The table lists the maximum atomic spin moment, band gap on the k-point mesh and formation energy of 6 crystals of space group I4/mmm that contain oxygen, calculated with PBE+U in VASP. Gaps under 0.1 eV are given as zero.

```
crystal	max. spin moment of an atom (μB)	gap on the k-point mesh (eV)	formation energy (eV/atom)
Sr4Ti2CrO10	2.0	0.6	-3.23
Ca3V2O5F2	1.8	1.0	-3.14
K2La2Mn3O10	3.3	0.0	-2.49
La4Mn3O10	4.2	0.0	-3.05
Ba2TaMnO6	3.8	0.3	-3.10
LiNi6O6F	1.8	3.2	-1.50
```

As a tendency, the band gap on the k-point mesh decreases as the maximum atomic spin moment increases, so crystals with a larger maximum atomic spin moment mostly show a smaller band gap on the k-point mesh. The tendency does not hold for Ba2TaMnO6 and K2La2Mn3O10. Although the maximum atomic spin moment of Ba2TaMnO6 is larger (3.8 μB against 3.3 μB), its band gap on the k-point mesh is larger (0.3 eV against 0.0 eV). For the 3 crystals that contain manganese, the mean band gap on the k-point mesh comes to 0.1 eV. The remaining crystals have a mean of 1.6 eV.